The table below lists the formation energy, maximum zone-centre phonon frequency without LO shift and mean nearest-neighbour distance of 12 crystals of three elements, all of which I calculated with HSE06 in the unnamed code.

| crystal | formation energy (eV/atom) | max. phonon at Γ, no LO shift (cm⁻¹) | mean nearest-neighbour distance (Å) |
|---|---|---|---|
| InIrO4 (I4_1md) | −0.91 | 780.6 | 1.938 |
| NbTlO4 (P2/c) | −1.87 | 798.7 | 1.954 |
| ZrWO4 (Pc) | −2.51 | 716.7 | 2.037 |
| As2SeO2 (I4/mmm) | −0.34 | 463.8 | 2.274 |
| BaPb3O4 (I4mm) | −1.41 | 483.4 | 2.325 |
| GaCuSe2 (I-42d) | −0.64 | 247.7 | 2.431 |
| Mg2Sc6C (Fm-3m) | −0.27 | 487.2 | 2.473 |
| InNi4Ge3 (Im-3m) | −0.07 | 244.8 | 2.577 |
| Y3MgO (Pm-3m) | −1.25 | 349.9 | 2.616 |
| Nb2V3Mo (R-3m) | −0.15 | 387.4 | 2.667 |
| MgCdS2 (P4/mmm) | −1.09 | 275.3 | 2.672 |
| MgSn2As2 (R-3m) | −0.25 | 205.9 | 2.774 |

The highest maximum zone-centre phonon frequency without LO shift in the table belongs to NbTlO4 (798.7 cm⁻¹), the lowest to MgSn2As2 (205.9 cm⁻¹). On the whole, the maximum zone-centre phonon frequency without LO shift is lower where the mean nearest-neighbour distance is larger. Compare Nb2V3Mo and GaCuSe2. Although the mean nearest-neighbour distance of Nb2V3Mo (2.667 Å) is larger than that of GaCuSe2 (2.431 Å), the maximum zone-centre phonon frequency without LO shift of Nb2V3Mo (387.4 cm⁻¹) is higher than that of GaCuSe2 (247.7 cm⁻¹). Averaged over the 6 crystals that contain oxygen, the maximum zone-centre phonon frequency without LO shift comes to 598.9 cm⁻¹, against 308.1 cm⁻¹ for the rest.